Crystals of space group P-6m2: calculated mean nearest-neighbour distance, minimum direct gap and maximum zone-centre phonon frequency without LO shift

I ran r2SCAN+D3(BJ) calculations in the unnamed plane-wave code for 13 crystals of space group P-6m2, and the table gives the resulting mean nearest-neighbour distance, minimum direct gap and maximum zone-centre phonon frequency without LO shift.

| crystal | mean nearest-neighbour distance (Å) | minimum direct gap (eV) | max. phonon at Γ, no LO shift (cm⁻¹) |
|---|---|---|---|
| WMoTe2Se2 | 2.627 | 0.387 | 342.1 |
| MoTeSe | 2.624 | 0.537 | 342.1 |
| WTeSe | 2.627 | 0.617 | 297.6 |
| Ga2TeSe | 2.496 | 0.632 | 299.2 |
| WMoSe2S2 | 2.466 | 0.654 | 462.6 |
| InTe | 2.813 | 0.764 | 206.3 |
| InSe | 2.643 | 0.830 | 228.5 |
| AlBPN | 1.819 | 0.980 | 1036.3 |
| InS | 2.521 | 1.240 | 296.3 |
| WMo3Se8 | 2.526 | 1.378 | 356.5 |
| GeSiC2 | 1.816 | 1.931 | 940.5 |
| LaScO3 | 2.216 | 2.402 | 662.2 |
| LaLuO3 | 2.293 | 2.505 | 638.3 |

There was a general tendency for a higher maximum zone-centre phonon frequency without LO shift to go with a smaller mean nearest-neighbour distance. This did not hold for WMoTe2Se2 compared with InS. With a higher maximum zone-centre phonon frequency without LO shift of 342.1 cm⁻¹ against 296.3 cm⁻¹, WMoTe2Se2 still had a larger mean nearest-neighbour distance, 2.627 Å against 2.521 Å. I found a further exception in WMo3Se8 compared with Ga2TeSe. The maximum zone-centre phonon frequency without LO shift of WMo3Se8 was higher (356.5 cm⁻¹ vs. 299.2 cm⁻¹), but the mean nearest-neighbour distance of WMo3Se8 was larger (2.526 Å vs. 2.496 Å). Down one group, the mean nearest-neighbour distance increased at each step, as the series InS 2.521 Å, InSe 2.643 Å, InTe 2.813 Å showed. Of all the crystals in the table, InTe came out with the largest mean nearest-neighbour distance, 2.813 Å, while GeSiC2 came out with the smallest mean nearest-neighbour distance, 1.816 Å. Whether all of these crystals can be made was not something the calculations could show, and a few exist only on paper.